Point defects in crystals that contain nickel: density of states near the Fermi level and maximum atomic spin moment

This table gives density of states near the Fermi level and maximum atomic spin moment for 13 point defects in crystals that contain nickel. None of these values are measured. They come from PBEsol calculations carried out in VASP 6.6.1.

```
crystal      crystal structure                        defect  DOS within 0.4 eV of the Fermi level (states/eV per atom)  max. spin moment of an atom (μB)
Ni2CuO4                 spinel  Ni vacancy, cell of 27 atoms                                                      0.642                              0.12
Fe2Co3Ni3                P-4m2    Al-doped, cell of 32 atoms                                                      0.877                              2.67
MnFe2Ni5Pd4               Pmm2                         5% Co                                                      0.847                              3.48
Sr2Ni2SiGe                Pmm2                        25% Fe                                                      0.818                              1.85
Fe3Ni4                    R-3m                      16.7% Ga                                                      1.056                              2.45
HfCoNiSi2                I-4m2    As-doped, cell of 25 atoms                                                      0.626                              0.43
Ni7Cu                    Fm-3m    Zn-doped, cell of 32 atoms                                                      1.410                              0.52
Ni2B                    I4/mcm                        25% Co                                                      0.780                              0.54
Ni                         fcc    Co-doped, cell of 27 atoms                                                      1.466                              1.79
LaNi2Ge2                I4/mmm    Fe-doped, cell of 25 atoms                                                      0.761                              1.81
FeCoNiPt                  Pmmm                      12.5% Zn                                                      0.822                              2.86
LaNi5                   P6/mmm    Pt-doped, cell of 36 atoms                                                      1.075                              0.31
CoNiPd                   P-3m1                        25% Zn                                                      1.210                              1.81
```

- The density of states near the Fermi level is highest for Co-doped Ni (1.466 states/eV per atom) and lowest for As-doped HfCoNiSi2 (0.626 states/eV per atom).
- In this table there is no clear relation between the density of states near the Fermi level and the maximum atomic spin moment.
- With densities of states near the Fermi level of 1.056 states/eV per atom and 1.075 states/eV per atom, Fe3Ni4 with 16.7% Ga and Pt-doped LaNi5 are hardly different in this respect. Their maximum atomic spin moments, 2.45 μB and 0.31 μB, are clearly apart.